**The gap between filled and empty levels, maximum atomic spin moment and substitution energy of some bismuth-doped crystals**

For 10 bismuth-doped crystals, we worked out the gap between filled and empty levels, maximum atomic spin moment and substitution energy. The method was PBEsol, and the program was VASP. The table shows the values.

```
crystal,crystal structure,defect,gap between filled and empty levels (eV),max. spin moment of an atom (μB),substitution energy (eV)
TiGeO3,–,"Bi-doped, sheet, cell of 30 atoms",0.070,0.12,1.318
ZnSnO3,R32,"Bi-doped, cell of 40 atoms",0.000,0.14,2.523
Cs4CdAsP,R3m,"Bi-doped, cell of 28 atoms",0.310,0.15,0.565
ZrHfGe2O8,I-4,"Bi-doped, cell of 24 atoms",0.000,0.18,3.704
GeO2,P3_121,"Bi-doped, cell of 27 atoms",0.071,0.18,3.353
SnSiO4,C222_1,"Bi-doped, cell of 24 atoms",0.346,0.23,2.312
TiSiO4,C2,"Bi-doped, cell of 36 atoms",0.485,0.25,7.637
MgSe,wurtzite,"Bi-doped, cell of 48 atoms",0.359,0.33,3.550
Ga2TeS2,I4_1md,"Bi-doped, cell of 40 atoms",0.523,0.37,1.192
NiSb2O4,P4_2/mbc,"Bi-doped, cell of 28 atoms",0.151,1.52,0.417
```

The gap between filled and empty levels and the maximum atomic spin moment tend to rise together. A crystal with a larger gap between filled and empty levels usually has a larger maximum atomic spin moment too. Bi-doped TiSiO4 does not fit the trend when compared with Bi-doped NiSb2O4. It has the larger gap between filled and empty levels of the two (0.485 eV and 0.151 eV). However, its maximum atomic spin moment is smaller (0.25 μB and 1.52 μB). Of all the crystals, Bi-doped NiSb2O4 has the largest maximum atomic spin moment (1.52 μB). Bi-doped TiGeO3 has the smallest maximum atomic spin moment (0.12 μB). All defects here are neutral. The energies assume that atoms are exchanged with the pure elements.